## Point defects in crystals that contain oxygen, calculated maximum shift of a host atom and gap between filled and empty levels

This table holds calculated maximum shift of a host atom and gap between filled and empty levels for 9 point defects in crystals that contain oxygen. The calculations used r2SCAN and were run in VASP.

```
crystal	crystal structure	defect	max. shift of a host atom (Å)	gap between filled and empty levels (eV)
CdO	wurtzite	Xe interstitial, cell of 37 atoms	1.587	0.016
Ga2Si2O7	C2/m	H interstitial, cell of 34 atoms	0.892	0.000
ZrHfO4	Pmn2_1	Hf-on-Zr antisite, cell of 24 atoms	0.021	4.276
ZnCu2O4	I4_1/a	Cu-on-Zn antisite, cell of 28 atoms	0.163	0.360
NbAlPb2O6	P4/mmm	Pb-on-Al antisite, cell of 40 atoms	0.169	0.000
SnSiO4	P-42_1m	Sn vacancy, cell of 23 atoms	0.110	0.038
LuTaO4	P2/c	Ta vacancy, cell of 23 atoms	0.225	0.098
Zr3HfO8	Pmm2	H interstitial, cell of 25 atoms	0.506	0.000
Ca2PbO4	Pbam	Ca vacancy, cell of 27 atoms	0.285	0.000
```

A larger maximum shift of a host atom tends to go with a smaller gap between filled and empty levels. This is a tendency, not a strict rule. Compare the Xe interstitial in CdO with the Pb-on-Al antisite in NbAlPb2O6. The maximum shift of a host atom is 1.587 Å for the Xe interstitial in CdO and 0.169 Å for the Pb-on-Al antisite in NbAlPb2O6. The gap between filled and empty levels is 0.016 eV for the Xe interstitial in CdO and 0.000 eV for the Pb-on-Al antisite in NbAlPb2O6, so the Xe interstitial in CdO has the larger gap between filled and empty levels despite its larger maximum shift of a host atom.